Computed density of states near the Fermi level and volume per atom of crystals that contain tin

The following table holds the density of states near the Fermi level and volume per atom of 8 crystals that contain tin. All values come from calculations with PBEsol in VASP.

```
crystal     structure  DOS within 0.2 eV of the Fermi level (states/eV per atom)  volume per atom (Å³)
GeSnN2          I-42d                                                       0.03                14.168
Cu3Sn           P-6m2                                                       0.42                15.061
GeSn4C5           R3m                                                       0.17                15.560
Ag5Sn              C2                                                       0.27                17.569
PtSn2            Pnnm                                                       0.47                22.713
Hg2SnTeSe2       Imm2                                                       0.30                25.287
Ge3Sn4C            Pm                                                       0.22                25.376
Na6CdSn2         C2/m                                                       0.15                28.410
```

Na6CdSn2 has the largest volume per atom in the table (28.410 Å³), and GeSnN2 has the smallest volume per atom (14.168 Å³). In this table the density of states near the Fermi level and the volume per atom show no clear relation.